The table lists the distance to the site's neighbours, change in volume per atom and maximum atomic spin moment of 10 point defects in crystals that contain iron, calculated at the PBEsol level with GPAW.

```
crystal     crystal structure                      defect  mean distance to neighbours (Å)  change in volume (%)  max. spin moment of an atom (μB)
ScFe2             cubic Laves  Ta-doped, cell of 24 atoms                            2.850                -0.534                              1.66
CaFe2As2               I4/mmm                      25% Mn                            2.324                 0.948                              1.43
ZrFe2             cubic Laves                    12.5% Ta                            2.877                -1.011                              1.74
Fe2GeSn                 P-6m2                    11.1% Ga                            2.602                -1.129                              1.60
MnFePdSi                F-43m                      25% Pt                            2.534                 0.326                              3.09
Fe4CoNiPt2               Amm2                      25% Ga                            2.573                -1.815                              2.50
Ba2NbFeO6               Fm-3m  Ta-doped, cell of 40 atoms                            1.997                 0.139                              3.95
Fe3PdN                  Pm-3m                       25% O                            1.946                 0.734                              2.59
Ga3Fe                P4_2/mnm                    8.33% Ge                            2.374                -0.274                              0.30
FePd                     R-3m                    6.25% Ni                            2.615                -0.960                              2.85
```

Among the crystals considered, ZrFe2 with 12.5% Ta has the largest distance to the site's neighbours (2.877 Å), while Fe3PdN with 25% O has the smallest (1.946 Å). In general, the distance to the site's neighbours is smaller where the change in volume per atom is larger, although the relation is not strict. This tendency is not without exceptions. Although Ta-doped ScFe2 has the larger change in volume per atom (-0.534 % against -1.815 % for Fe4CoNiPt2 with 25% Ga), its distance to the site's neighbours of 2.850 Å is larger than that of Fe4CoNiPt2 with 25% Ga, 2.573 Å.